# Results for crystals of space group F-43m: mean nearest-neighbour distance and maximum zone-centre phonon frequency without LO shift

Using VASP with PBE, I obtained the mean nearest-neighbour distance and maximum zone-centre phonon frequency without LO shift of 15 crystals of space group F-43m, listed in the table below.

| crystal | mean nearest-neighbour distance (Å) | max. phonon at Γ, no LO shift (cm⁻¹) |
|---|---|---|
| MgHfTlAg | 3.01 | 196.31 |
| TiNbAlMo | 2.78 | 321.16 |
| ScZnAlPd | 2.77 | 250.03 |
| CsRbZrCl6 | 2.77 | 309.90 |
| Li2AlPd | 2.64 | 423.27 |
| Li2GaPd | 2.64 | 405.39 |
| TaMnAlRh | 2.64 | 301.57 |
| CeCdNi4 | 2.64 | 282.96 |
| SrHfTiPbO6 | 2.16 | 812.33 |
| SrLaTaZnO6 | 2.16 | 827.47 |
| BaLaTiAlO6 | 2.11 | 739.52 |
| NaTiTlF6 | 2.07 | 574.63 |
| HfTiO4 | 1.84 | 971.49 |
| KClO4 | 1.75 | 1015.71 |
| SiGeO4 | 1.64 | 1122.50 |

Of the crystals in the table, MgHfTlAg has the largest mean nearest-neighbour distance (3.01 Å) and SiGeO4 the smallest (1.64 Å). Looking at the maximum zone-centre phonon frequencies without LO shift and mean nearest-neighbour distances together, a higher maximum zone-centre phonon frequency without LO shift is mostly accompanied by a smaller mean nearest-neighbour distance. This does not hold for TiNbAlMo and CeCdNi4. Although the maximum zone-centre phonon frequency without LO shift of TiNbAlMo is higher (321.16 cm⁻¹ compared with 282.96 cm⁻¹), its mean nearest-neighbour distance of 2.78 Å is larger than the 2.64 Å of CeCdNi4.